**Transverse speed of sound and mean nearest-neighbour distance of crystals of space group P-3m1**

Listed below are the transverse speed of sound and mean nearest-neighbour distance of 8 crystals of space group P-3m1, as calculated using PBE and the VASP code.

```
crystal   transverse speed of sound (km/s)  mean nearest-neighbour distance (Å)
BaMg2Sb2                              2.37                                3.046
Ti2MoN3                               4.69                                2.126
NiPdBi2                               1.61                                2.763
Ge2PbS3                               2.70                                2.779
Cd3TeSe2                              1.86                                2.907
Rb3BrCl2                              1.48                                3.474
HfTa2C3                               3.95                                2.256
Al3Rh2Ir                              3.18                                2.601
```

The highest transverse speed of sound in the table is that of Ti2MoN3, at 4.69 km/s, whereas Rb3BrCl2, at 1.48 km/s, has the lowest. Crystals with a larger mean nearest-neighbour distance tend to have a lower transverse speed of sound. One departure from the trend involves BaMg2Sb2 and NiPdBi2: BaMg2Sb2 has the larger mean nearest-neighbour distance of the two (3.046 Å versus 2.763 Å) but the higher transverse speed of sound (2.37 km/s versus 1.61 km/s).